The lattice parameter a and density given here for 9 crystals of space group Pm-3m that contain nitrogen are calculated values, obtained with RPBE in VASP 6.6.1. The mean atomic mass listed in the table is obtained from the formula alone.

```
crystal  a (Å)  density (g/cm³)  mean atomic mass (u)
Co3InN   3.882             8.68                  61.1
Al3NiN   3.941             4.17                  30.7
ScAl3N4  4.244             3.95                  22.7
Ti4C3N   4.339             4.91                  30.2
Sc3AlN4  4.468             4.06                  27.2
HfNb3N4  4.496             9.38                  64.2
Nb4C3N   4.512             7.62                  52.7
Hf3NbN4  4.539            12.15                  85.6
Sc3HfN4  4.544             6.54                  46.2
```

With 12.15 g/cm³, the density of Hf3NbN4 is the highest in the table. That of ScAl3N4, 3.95 g/cm³, is the lowest. Crystals with a higher mean atomic mass tend to have a higher density as well. An exception is formed by Al3NiN and Ti4C3N: Al3NiN has the higher mean atomic mass (30.7 u against 30.2 u), yet its density is lower (4.17 g/cm³ against 4.91 g/cm³). The lower density of Al3NiN relative to Ti4C3N is due to the larger volume per atom of Al3NiN, 12.24 Å³ as opposed to 10.21 Å³, which more than offsets its heavier atoms.